For 16 crystals that contain lead, the table gives the minimum optical phonon frequency, maximum zone-centre phonon frequency without LO shift and minimum direct gap as calculated with PBEsol. The calculations were run in VASP 6.6.1.

```
crystal            structure  min. optical phonon at Γ (cm⁻¹)  max. phonon at Γ, no LO shift (cm⁻¹)  minimum direct gap (eV)
Pb2TeSe                 P3m1                               29                                121.05                     0.84
Pb5Se3S2              I4/mmm                               14                                190.75                     0.16
BaSn2PbS4               C2/m                               49                                229.44                     0.86
PbIF                  P4/nmm                               41                                265.58                     1.80
PbS2                   Fd-3m                               27                                269.58                     0.29
MgPb3S4                 R-3m                               41                                277.61                     0.51
TiPbSeO2                P4mm                               99                                445.87                     1.18
CaPbO2                 P-6m2                               92                                461.39                     1.75
SiPbO3      cubic perovskite                              138                                556.75                     3.10
BePbSeS                  R3m                               28                                578.01                     1.87
SrPt2PbO6              P-6m2                              −68                                619.08                     1.43
InPb2SbO6             P4/mmm                             −122                                728.57                     1.39
Ba2HfPbO6               I4/m                               21                                736.74                     2.25
Ba2HfPbO6              Fm-3m                              −98                                760.61                     2.34
ScTaPb2O6             P4/mmm                             −133                                762.12                     1.97
CaHfSnPbO6             F-43m                             −205                                852.24                     3.31
```

The minimum direct gap ranges from 0.16 eV for Pb5Se3S2 to 3.31 eV for CaHfSnPbO6. There is a general tendency for the minimum direct gap and the maximum zone-centre phonon frequency without LO shift to rise together, though not in every case. Compare PbIF and TiPbSeO2: the minimum direct gap is larger for PbIF (1.80 eV, against 1.18 eV), but the maximum zone-centre phonon frequency without LO shift is lower (265.58 cm⁻¹, against 445.87 cm⁻¹). The 3 crystals that contain hafnium have a mean minimum direct gap of 2.63 eV, the others one of 1.32 eV.

The table lists imaginary phonon frequencies as negative numbers. Any such entry shows that the crystal is not stable in the structure used.